### Crystals that contain aluminium: calculated Young's modulus, transverse speed of sound and density

Calculations were carried out with UPET 0.3.1 at the PET-OMAD-S+D3(BJ) level for 11 crystals that contain aluminium. The Young's modulus, transverse speed of sound and density obtained are listed below.

```
crystal      structure  Young's modulus (GPa)  transverse speed of sound (km/s)  density (g/cm³)
AlGaInN3          P2_1                 222.25                               3.8            5.834
AlInBN3             Cm                 246.60                               4.2            5.437
YScAlN3           P3m1                 321.99                               5.0            5.131
Sc2Al3GaN6        P3m1                 403.33                               5.8            4.869
Zn6AlGa2BN8         P1                  82.46                               2.5            4.863
YSc2Al2N5           Cm                 344.49                               5.4            4.790
Sc2AlInN4         P3m1                 114.67                               3.0            4.524
Al2Ga4P3N3        C222                 166.55                               3.8            4.416
AlN          NiAs type                 484.84                               7.1            4.103
Al3GaB2N6           Cm                 353.46                               5.9            4.020
Al4AsP3          P-43m                 103.39                               3.8            2.793
```

The Young's modulus and the transverse speed of sound are found to rise together in most cases. Sc2Al3GaN6 goes against this: its Young's modulus is higher than that of Al3GaB2N6 (403.33 GPa against 353.46 GPa), yet its transverse speed of sound is lower (5.8 km/s against 5.9 km/s).

Among the crystals listed, the transverse speed of sound is highest for AlN, at 7.1 km/s, and lowest for Zn6AlGa2BN8, at 2.5 km/s. For the 3 entries that contain indium, the transverse speed of sound averages 3.7 km/s. The remaining entries average 4.9 km/s.